# Calculated electron affinity, ionisation energy and minimum direct gap of films with (010) faces

Calculations with MS2, run in GPAW, provide the electron affinity, ionisation energy and minimum direct gap of the 8 films with (010) faces listed below. Before the calculations, the structures were relaxed with PBEsol.

```
crystal          crystal structure    film  electron affinity (eV)  ionisation energy (eV)  minimum direct gap (eV)
Ge3SnTe4(010)                   Cm  10.6 Å                    4.27                     4.7                      0.6
CsRbSiI5Br(010)               Imm2  15.9 Å                    5.06                     5.8                      0.8
GaAlAs2(010)                    Cm  10.1 Å                    4.42                     5.4                      1.4
Ga3InP4(010)                    Cm   9.8 Å                    4.33                     5.5                      1.6
AlGaAsP(010)                Pmc2_1   6.8 Å                    3.97                     5.4                      1.7
ZnGeN2(010)                 Pna2_1   9.6 Å                    4.31                     6.1                      1.8
GaIn3As2P2(010)                 Cm   4.2 Å                    3.63                     5.4                      2.1
RbBSe3(010)                 P2_1/c  18.4 Å                    1.86                     4.0                      2.2
```

The minimum direct gap is largest for RbBSe3(010), with 2.2 eV, and smallest for Ge3SnTe4(010), with 0.6 eV. As a rule, those crystals whose minimum direct gap is larger have an electron affinity that is smaller. An exception is GaAlAs2(010) compared with Ge3SnTe4(010). Its minimum direct gap is larger: 1.4 eV versus 0.6 eV. Its electron affinity is larger: 4.42 eV versus 4.27 eV.